## Table of ionisation energy and band gap for films with (001) faces

For 19 films with (001) faces, the table gives the ionisation energy and band gap as calculated with HSE06 in the unnamed code.

<table>
<tr><th>crystal</th><th>crystal structure</th><th>film</th><th>ionisation energy (eV)</th><th>band gap (eV)</th></tr>
<tr><td>BaMoO4(001)</td><td>I4_1/a</td><td>12.6 Å</td><td>8.0</td><td>5.6</td></tr>
<tr><td>ZnMoO4(001)</td><td>P2/c</td><td>9.7 Å</td><td>8.9</td><td>4.7</td></tr>
<tr><td>NbGaO4(001)</td><td>P2/c</td><td>12.4 Å</td><td>7.9</td><td>4.3</td></tr>
<tr><td>ScVO4(001)</td><td>I4_1/a</td><td>7.9 Å</td><td>8.9</td><td>4.0</td></tr>
<tr><td>SrCoGe2O6(001)</td><td>C2/c</td><td>5.3 Å</td><td>6.7</td><td>3.8</td></tr>
<tr><td>Ag2SO3(001)</td><td>P2_1/c</td><td>14.1 Å</td><td>6.7</td><td>3.7</td></tr>
<tr><td>Ba2CuP2O8(001)</td><td>C2/m</td><td>13.2 Å</td><td>6.7</td><td>3.6</td></tr>
<tr><td>CuWO4(001)</td><td>P2/c</td><td>5.0 Å</td><td>8.7</td><td>3.2</td></tr>
<tr><td>Ca2PN3(001)</td><td>Cmce</td><td>5.6 Å</td><td>4.6</td><td>3.1</td></tr>
<tr><td>Nb2Cu3O8(001)</td><td>P-1</td><td>17.3 Å</td><td>8.6</td><td>3.0</td></tr>
<tr><td>GaBiO3(001)</td><td>Pcca</td><td>9.9 Å</td><td>5.2</td><td>2.9</td></tr>
<tr><td>BaTiS4(001)</td><td>C2/c</td><td>5.6 Å</td><td>5.7</td><td>2.6</td></tr>
<tr><td>Ag2SeO4(001)</td><td>Fddd</td><td>12.5 Å</td><td>7.5</td><td>2.6</td></tr>
<tr><td>LaBiO4(001)</td><td>C2/c</td><td>8.3 Å</td><td>6.7</td><td>2.4</td></tr>
<tr><td>GeN2(001)</td><td>Pa-3</td><td>4.7 Å</td><td>5.7</td><td>2.3</td></tr>
<tr><td>Mg4VO5(001)</td><td>I4/m</td><td>8.5 Å</td><td>2.8</td><td>1.6</td></tr>
<tr><td>Bi2SO2(001)</td><td>Pnnm</td><td>9.5 Å</td><td>5.1</td><td>1.3</td></tr>
<tr><td>LaAs2(001)</td><td>P2_1/c</td><td>20.3 Å</td><td>3.8</td><td>0.6</td></tr>
<tr><td>Sr3SiO(001)</td><td>Pnma</td><td>7.0 Å</td><td>2.1</td><td>0.5</td></tr>
</table>

At the top of the range of band gap is BaMoO4(001) with 5.6 eV. At the bottom is Sr3SiO(001) with 0.5 eV. On the whole, the band gap is larger where the ionisation energy is higher. Nb2Cu3O8(001) goes against this tendency. Its ionisation energy is higher than that of SrCoGe2O6(001) (8.6 eV against 6.7 eV), yet its band gap, 3.0 eV, is smaller than the 3.8 eV of SrCoGe2O6(001). A second exception involves LaBiO4(001) and Ca2PN3(001). LaBiO4(001) has the higher ionisation energy (6.7 eV against 4.6 eV), yet its band gap of 2.4 eV is smaller than the 3.1 eV found for Ca2PN3(001). The 3 crystals that contain barium have a mean band gap of 3.9 eV. For the others, the mean is 2.8 eV.